I ran SevenNet-l3i5 calculations in SevenNet for 12 point defects in crystals that contain silicon, and the table gives the resulting substitution energy, change in volume per atom and distance to the site's neighbours.

| crystal | crystal structure | defect | substitution energy (eV) | change in volume (%) | mean distance to neighbours (Å) |
|---|---|---|---|---|---|
| Si3N4 | I-43d | C-doped, cell of 28 atoms | 3.171 | 1.230 | 1.80 |
| HfSiC2 | P3m1 | La-doped, cell of 48 atoms | 2.215 | 1.833 | 2.39 |
| CoSi | CsCl type | Pt-doped, cell of 32 atoms | 1.377 | 2.711 | 2.52 |
| Si5Ge3 | P3m1 | Sb-doped, −3% biaxial strain in the (0001) plane, cell of 32 atoms | 0.906 | 1.141 | 2.58 |
| PtIrSi2 | Pmn2_1 | As-doped, cell of 32 atoms | 0.856 | 0.665 | 2.66 |
| TaSi5C6 | P3m1 | Al-doped, cell of 48 atoms | 0.733 | 0.745 | 2.00 |
| ZrHfSi2 | Amm2 | Ge-doped, cell of 24 atoms | 0.326 | 0.734 | 2.76 |
| Ti2Pt2SiGe | R3m | P-doped, cell of 24 atoms | 0.217 | -0.007 | 2.57 |
| SiGe | C2/m | P-doped, cell of 32 atoms | 0.176 | 0.065 | 2.41 |
| Si | diamond | B-doped, cell of 32 atoms | 0.172 | -2.913 | 2.05 |
| SiGe2Sn | I-42d | As-doped, cell of 32 atoms | 0.169 | 0.398 | 2.60 |
| TiPt3Si4 | Pm | As-doped, cell of 32 atoms | 0.095 | 0.832 | 2.71 |

At the upper end of the change in volume per atom values is Pt-doped CoSi with 2.711 %. At the lower end is B-doped Si with -2.913 %. As a rule, though not without exceptions, a larger change in volume per atom goes together with a higher substitution energy in this table. An exception is As-doped TiPt3Si4: its change in volume per atom (0.832 %) is larger than that of P-doped Ti2Pt2SiGe (-0.007 %), yet its substitution energy (0.095 eV) is lower than that of P-doped Ti2Pt2SiGe (0.217 eV).

The defect energies are for neutral defects, with atoms exchanged against the pure elements.